Calculated volume per atom, maximum atomic spin moment and density: crystals of two elements

The following 10 crystals of two elements are listed with their volume per atom, maximum atomic spin moment and density, as calculated in Quantum ESPRESSO with WC. The mean atomic mass is not a calculated result. It follows from the formula.

```
crystal   structure  volume per atom (Å³)  mean atomic mass (u)  max. spin moment of an atom (μB)  density (g/cm³)
VF2          rutile                12.139                 29.65                               2.2            4.056
VSe       rock salt                17.754                 64.96                               2.4            6.075
CoO        P4_2/mmc                 9.226                 37.47                               0.4            6.744
CoO            R-3m                 8.809                 37.47                               2.3            7.062
MnZn      CsCl type                12.703                 60.16                               2.8            7.864
FeNi2     CdI2 type                10.686                 57.74                               2.5            8.973
Ni2Pd     CdI2 type                12.101                 74.60                               0.8           10.237
Co3Tc    Cu3Au type                10.971                 68.45                               0.4           10.394
MnPt      CsCl type                14.640                125.01                               3.8           14.179
CoPt      CsCl type                13.162                127.01                               2.0           16.023
```

The density of CoPt, 16.023 g/cm³, is the highest in the table. That of VF2, 4.056 g/cm³, is the lowest. Crystals with a higher mean atomic mass mostly have a higher density as well. Against the tendency: mean atomic mass 64.96 u for VSe and 37.47 u for CoO (R-3m), density 6.075 g/cm³ and 7.062 g/cm³. The density of VSe is thus lower despite its higher mean atomic mass. Larger volume per atom makes VSe less dense than CoO (R-3m): 17.754 Å³ against 8.809 Å³. This outweighs the heavier atoms of VSe, since density is mean atomic mass over volume per atom.